# Calculated shear modulus, formation energy and mean nearest-neighbour distance of crystals that contain bismuth

Using UPET at the PET-OMat-S+D3(BJ) level, I obtained the shear modulus, formation energy and mean nearest-neighbour distance for 9 crystals that contain bismuth, as tabulated below. The mean atomic mass in the table is not a result of the calculations but follows directly from each formula.

```
crystal	shear modulus (GPa)	formation energy (eV/atom)	mean nearest-neighbour distance (Å)	mean atomic mass (u)
AlGa3Bi2Sb2 (C2)	25.21	0.029	2.69	112.2
CaMg2BiP (P3m1)	30.88	-0.693	2.74	65.7
InBiSe3 (C2/m)	17.99	-0.449	2.77	112.1
Bi3As5Te6 (Pm)	21.96	-0.035	2.80	126.2
Bi5As3Te6 (Pm)	18.47	-0.052	2.91	145.4
BiSb3Te3Se3 (R3m)	18.50	-0.214	2.95	119.4
BiSb5Te6Se3 (Cm)	15.82	-0.216	2.98	121.4
BiSb3I12 (R3)	7.25	-0.704	3.03	131.1
BiSbTe3 (C2/m)	16.52	-0.174	3.05	142.7
```

The shear modulus ranges from 7.25 GPa for BiSb3I12 to 30.88 GPa for CaMg2BiP. A higher shear modulus mostly goes along with a smaller mean nearest-neighbour distance in this set. An exception: BiSb3Te3Se3 has a higher shear modulus than InBiSe3 (18.50 GPa against 17.99 GPa), yet its mean nearest-neighbour distance of 2.95 Å is larger than the 2.77 Å of InBiSe3. Among the crystals, 5 contain antimony. Their mean shear modulus is 16.66 GPa, compared with 22.32 GPa for the others.